**Calculated ionisation energy and minimum direct gap of films that contain germanium**

The ionisation energy and minimum direct gap given here for 13 films that contain germanium were obtained by calculation, with PBEsol as the method and VASP as the code.

```
crystal         crystal structure                     film  ionisation energy (eV)  minimum direct gap (eV)
Li4SiGeO6(010)                 Cm                    9.5 Å                   6.026                    4.243
Mg3Ge2O5(001)                   –  10 Å, Ge at the surface                   5.084                    2.528
MgGeN2(010)                Pna2_1                   10.0 Å                   5.512                    2.158
GeS2(110)                   I-42d                    9.8 Å                   6.618                    1.974
SiGe3(110)                   C2/m          7.6 Å, H-capped                   4.804                    1.690
SiGe5(010)                   Imm2          6.0 Å, H-capped                   4.671                    1.431
Ge3Sn(10-10)                P-3m1          3.6 Å, H-capped                   4.730                    1.087
SiGeSn2O8(100)               Cmm2                    9.6 Å                   7.050                    0.985
Ge2SnS3(11-20)               P3m1                    5.8 Å                   4.488                    0.713
GeTe(11-20)                   R3m                    8.3 Å                   4.635                    0.690
Ge2TeSe(11-20)                R3m                    4.0 Å                   4.605                    0.626
GeSnTeSe(010)                  Cm                   10.4 Å                   4.578                    0.565
GeSnTe2(11-20)               C2/m                    8.6 Å                   4.429                    0.469
```

Among all entries, SiGeSn2O8(100) shows the highest ionisation energy and GeSnTe2(11-20) the lowest ionisation energy, with values of 7.050 eV and 4.429 eV respectively. Comparing the columns shows that a higher ionisation energy mostly accompanies a larger minimum direct gap, even if the pattern has exceptions. The comparison between Mg3Ge2O5(001) and SiGeSn2O8(100) departs from this pattern, since Mg3Ge2O5(001) has the larger minimum direct gap, 2.528 eV against 0.985 eV, while its ionisation energy is lower, 5.084 eV against 7.050 eV. The comparison of Ge2SnS3(11-20) with Ge2TeSe(11-20) gives another exception. Although the minimum direct gap of Ge2SnS3(11-20) is larger at 0.713 eV, against 0.626 eV for Ge2TeSe(11-20), its ionisation energy of 4.488 eV is lower than the 4.605 eV found for Ge2TeSe(11-20). For the 3 entries that contain oxygen, the ionisation energy averages 6.053 eV, compared with 4.907 eV for all other entries.